# Crystals of space group Pmn2_1 that contain hydrogen: lattice parameter b, lattice parameter a and minimum direct gap

Here are 8 crystals of space group Pmn2_1 that contain hydrogen, each with its lattice parameter b, lattice parameter a and minimum direct gap. None of these numbers is measured. They come from r2SCAN calculations that I ran in the unnamed code.

```
crystal,b (Å),a (Å),minimum direct gap (eV)
LuHO2,4.782,3.391,4.97
CaPbH4,5.959,3.625,1.76
InHO2,4.604,3.294,2.54
SrCaH4,6.128,3.711,4.24
YHO2,4.858,3.496,5.59
BaCaH4,6.429,3.904,3.58
AlHO2,4.225,2.832,6.87
GaHO2,4.346,2.958,4.10
```

If I sort the table by lattice parameter b, BaCaH4 comes out on top at 6.429 Å and AlHO2 at the bottom at 4.225 Å. The order by lattice parameter b and the order by lattice parameter a are identical for every crystal in the table.